# Defect formation energy, maximum shift of a host atom and outward shift of the neighbours of antimony vacancies

Below are calculated values of defect formation energy, maximum shift of a host atom and outward shift of the neighbours for 9 antimony vacancies. The calculations used PET-OMat-S in UPET 0.3.1.

```json
[
  {"crystal": "BiSbTe2S", "crystal structure": "–", "defect": "Sb vacancy, sheet, cell of 19 atoms", "defect formation energy (eV)": 1.372, "max. shift of a host atom (Å)": 0.8, "mean outward shift of neighbours (Å)": 0.261},
  {"crystal": "Ge2Sb2Te5", "crystal structure": "Cm", "defect": "Sb vacancy (site 1 of 2), cell of 35 atoms", "defect formation energy (eV)": 0.939, "max. shift of a host atom (Å)": 0.4, "mean outward shift of neighbours (Å)": 0.071},
  {"crystal": "SrCu2Sb2", "crystal structure": "P4/nmm", "defect": "Sb vacancy (4-fold site), cell of 29 atoms", "defect formation energy (eV)": 0.483, "max. shift of a host atom (Å)": 0.2, "mean outward shift of neighbours (Å)": 0.067},
  {"crystal": "Ga3InSb4", "crystal structure": "Amm2", "defect": "Sb vacancy (next to 4 Ga), cell of 31 atoms", "defect formation energy (eV)": 2.607, "max. shift of a host atom (Å)": 0.6, "mean outward shift of neighbours (Å)": -0.032},
  {"crystal": "GeSb2Te4", "crystal structure": "–", "defect": "Sb vacancy (site 2 of 2), sheet, cell of 27 atoms", "defect formation energy (eV)": 0.953, "max. shift of a host atom (Å)": 0.3, "mean outward shift of neighbours (Å)": -0.052},
  {"crystal": "Zr2Sb", "crystal structure": "I4/mmm", "defect": "Sb vacancy, cell of 29 atoms", "defect formation energy (eV)": 2.144, "max. shift of a host atom (Å)": 0.2, "mean outward shift of neighbours (Å)": -0.055},
  {"crystal": "Li3Sb", "crystal structure": "Fm-3m", "defect": "Sb vacancy, cell of 31 atoms", "defect formation energy (eV)": 3.178, "max. shift of a host atom (Å)": 0.2, "mean outward shift of neighbours (Å)": -0.073},
  {"crystal": "AlIn2SbAs2", "crystal structure": "Imm2", "defect": "Sb vacancy, cell of 29 atoms", "defect formation energy (eV)": 1.960, "max. shift of a host atom (Å)": 0.7, "mean outward shift of neighbours (Å)": -0.105},
  {"crystal": "Ga5Sb2As3", "crystal structure": "Cm", "defect": "Sb vacancy (site 2 of 2), cell of 29 atoms", "defect formation energy (eV)": 2.386, "max. shift of a host atom (Å)": 0.6, "mean outward shift of neighbours (Å)": -0.232}
]
```

No clear link between maximum shift of a host atom and outward shift of the neighbours appears here.

Only neutral defects are considered. Their energies assume exchange of atoms with the pure elements.